## Crystals that contain sulfur: band gap, shear modulus and maximum zone-centre phonon frequency without LO shift

For this exercise I calculated the band gap, shear modulus and maximum zone-centre phonon frequency without LO shift of 13 crystals that contain sulfur with PBEsol, running Quantum ESPRESSO, and collected the results in the table below. Only the mean atomic mass is not a calculated result here. The formula determines it.

| crystal | structure | mean atomic mass (u) | band gap (eV) | shear modulus (GPa) | max. phonon at Γ, no LO shift (cm⁻¹) |
|---|---|---|---|---|---|
| Sn3Te2S | P-3m1 | 107 | 0.0 | 30.5 | 179 |
| Hg3Se2S | I-4m2 | 132 | 0.0 | 14.5 | 227 |
| Hg2TeS | P3m1 | 140 | 0.0 | 13.2 | 236 |
| Cd3SnS4 | P4/mmm | 73 | 0.0 | 34.4 | 257 |
| Cd4Te2SeS | R3m | 102 | 0.0 | 14.4 | 264 |
| Cd4TeS3 | P3m1 | 84 | 0.0 | 15.3 | 289 |
| Zn2CdS3 | P3m1 | 57 | 1.4 | 26.5 | 340 |
| TiS | WC type | 40 | 0.0 | 112.5 | 388 |
| PdS | P4_2/mmc | 69 | 0.0 | 20.0 | 416 |
| WTeS | F-43m | 114 | 0.0 | 12.4 | 420 |
| RuS2 | Pa-3 | 55 | 0.5 | 133.1 | 439 |
| SiGeS4 | I-4 | 38 | 2.3 | 16.5 | 523 |
| Zn2BeS3 | Imm2 | 39 | 2.9 | 42.5 | 547 |

The shear modulus ranges from 12.4 GPa for WTeS up to 133.1 GPa for RuS2. Crystals with a higher mean atomic mass mostly have a lower shear modulus. There are exceptions, such as Cd3SnS4 and SiGeS4: Cd3SnS4 has the higher mean atomic mass (73 u against 38 u), yet its shear modulus is higher (34.4 GPa against 16.5 GPa). Band gaps calculated with PBEsol are usually smaller than measured ones.